Unnamed-code calculations with PBEsol provided the Young's modulus, transverse speed of sound and Poisson's ratio of the 12 crystals that contain copper in the table.

```
crystal       structure  Young's modulus (GPa)  transverse speed of sound (km/s)  Poisson's ratio
Sr2CuO3            Immm                    151                              3.26           0.2661
NbAlCuAg           P4mm                    173                              2.86           0.3080
CuIrWMo            Pmm2                    320                              2.77           0.3200
Cu3AgGe4P4S4        R3m                     89                              2.72           0.3220
Ni2Cu7            P-31m                    183                              2.71           0.3334
Cu3AsS4           I-42m                     89                              2.70           0.3251
GaCuSeS              Cc                     90                              2.59           0.3096
TiCu4Ru           F-43m                    150                              2.45           0.3718
NiCuPd4Sn2         Pmmm                    163                              2.35           0.3435
Ga2CuAgTe2S2         C2                     62                              2.04           0.3352
Cu2HgSiSe4        I-42m                     67                              1.99           0.3389
HfZnCu2Se4          I-4                     44                              1.58           0.3947
```

The Poisson's ratio is highest for HfZnCu2Se4, at 0.3947, and lowest for Sr2CuO3, at 0.2661. A higher transverse speed of sound tends to accompany a lower Poisson's ratio, though not in every case. Cu3AgGe4P4S4 and GaCuSeS are one exception. Cu3AgGe4P4S4 has the higher transverse speed of sound of the two, 2.72 km/s compared with 2.59 km/s, while its Poisson's ratio, 0.3220, is higher than that of GaCuSeS, 0.3096. In addition, TiCu4Ru has a higher transverse speed of sound than Ga2CuAgTe2S2 (2.45 km/s and 2.04 km/s, respectively) but a higher Poisson's ratio (0.3718 and 0.3352, respectively), which constitutes a further exception.